The values of Fermi velocity and density of states near the Fermi level shown here for 6 crystals of the CsCl type come from PBEsol calculations carried out in FLEUR MaX-R8.1. Structures were not relaxed in these runs but taken from a prior relaxation with r2SCAN. The column for mean atomic mass is derived from the formula alone and is not a calculated result.

| crystal | mean Fermi velocity (×10⁵ m/s) | DOS within 0.2 eV of the Fermi level (states/eV per atom) | mean atomic mass (u) |
|---|---|---|---|
| ScRu | 5.0 | 1.003 | 73 |
| HfRu | 6.9 | 0.235 | 140 |
| MgPd | 6.1 | 0.427 | 65 |
| PbTe | 6.1 | 0.629 | 167 |
| MnSi | 4.1 | 0.938 | 42 |
| LuRu | 4.8 | 1.086 | 138 |

The density of states near the Fermi level ranges from 0.235 states/eV per atom for HfRu up to 1.086 states/eV per atom for LuRu. There is a general tendency here: where the density of states near the Fermi level is higher, the Fermi velocity is usually lower. Comparing ScRu and MnSi shows an exception. The density of states near the Fermi level is higher for ScRu (1.003 states/eV per atom) than for MnSi (0.938 states/eV per atom). The Fermi velocity, however, is higher for ScRu (5.0 ×10⁵ m/s) than for MnSi (4.1 ×10⁵ m/s).